The table below gives the outward shift of the neighbours and defect formation energy of 17 point defects in crystals that contain niobium, calculated with PBE in VASP.

| crystal | crystal structure | defect | mean outward shift of neighbours (Å) | defect formation energy (eV) |
|---|---|---|---|---|
| BaNb2V2O11 | R-3m | V vacancy, cell of 31 atoms | 0.320 | 15.23 |
| K3Nb3B2O12 | P-62m | Nb-on-K antisite, cell of 40 atoms | -0.151 | 5.88 |
| K2TaNbO6 | P4mm | O vacancy (next to 1 Ta), cell of 29 atoms | 0.208 | 5.63 |
| YNbO4 | P2_1 | Nb-on-Y antisite, cell of 24 atoms | -0.178 | 3.97 |
| Sr3Ti2NbO9 | P4/mmm | Sr vacancy (site 2 of 2), cell of 29 atoms | 0.063 | 3.74 |
| Nb3Os | Pm-3n | Os vacancy, cell of 31 atoms | 0.035 | 3.35 |
| NbFeSb | half-Heusler | Fe vacancy, cell of 23 atoms | -0.051 | 2.84 |
| Hf3NbN4 | Pm-3m | N vacancy (next to 4 Hf and 2 Nb), cell of 31 atoms | -0.032 | 2.18 |
| Ti3NbSi4 | Pmmm | Si vacancy (site 1 of 2), cell of 31 atoms | -0.030 | 1.98 |
| NbPS | Immm | P vacancy, cell of 29 atoms | -0.012 | 1.37 |
| NbRu3 | Cu3Au type | Ru-on-Nb antisite, cell of 32 atoms | -0.056 | 1.33 |
| NbCo2 | cubic Laves | Co-on-Nb antisite, cell of 24 atoms | -0.048 | 0.78 |
| MgTaNbO6 | P4_2nm | Nb-on-Ta antisite, cell of 36 atoms | 0.003 | 0.50 |
| TaNbP4 | Cm | Nb-on-Ta antisite, cell of 36 atoms | 0.000 | -0.07 |
| Zr3NbC4 | R-3m | Zr-on-Nb antisite, cell of 32 atoms | 0.043 | -0.61 |
| NbMoN2 | P-6m2 | Nb-on-Mo antisite, cell of 36 atoms | 0.011 | -2.41 |
| ZrHfNb2O8 | P422 | Hf-on-Nb antisite, cell of 24 atoms | 0.033 | -3.35 |

The values of outward shift of the neighbours span the interval between the Nb-on-Y antisite in YNbO4, with -0.178 Å, and the V vacancy in BaNb2V2O11, with 0.320 Å. No clear pattern links the defect formation energy to the outward shift of the neighbours in these data. Each defect is neutral. Its energy is given for exchange of atoms with the pure elements.